# Screening results: volume per atom and Fermi velocity for crystals that contain silver

Here are 18 crystals that contain silver with their volume per atom and Fermi velocity. Every value was computed with vdW-DF-cx, and the runs were done in SIESTA. Not every crystal here is known to be makeable. Calculations of this kind can't settle that, and some exist only on paper.

```
crystal	structure	volume per atom (Å³)	mean Fermi velocity (×10⁵ m/s)
CuAg	R-3m	14.480	12.65
Ag2AuSn	P3m1	19.279	11.62
GaAg	CsCl type	17.483	12.00
Li2AgAu	Heusler	15.034	10.01
Cu2AgAu	P3m1	14.675	11.13
InCuAgRu	Pmmm	15.541	3.25
InCuAgPt	Pmmm	15.990	7.95
InAg3	Cu3Au type	18.169	12.66
InCuAgIr	Pmmm	15.595	6.79
InNiCuAg	Pmmm	14.698	6.59
Cu2AgSb	P-6m2	17.943	8.58
AgPt	P4/nmm	15.945	4.07
Zn2AgAu	Heusler	15.347	14.72
AgInTe2	R3m	33.687	3.52
Cu2Ag	P-3m1	13.402	11.61
Li2InAg	F-43m	17.699	10.30
InCu2Ag	P3m1	15.982	9.52
LuAg	CsCl type	21.549	6.31
```

We see no clear connection between the volume per atom and the Fermi velocity across these crystals. Splitting the table helps here: crystals that contain copper (9 of them) average 15.367 Å³ in volume per atom, the remaining ones 19.355 Å³.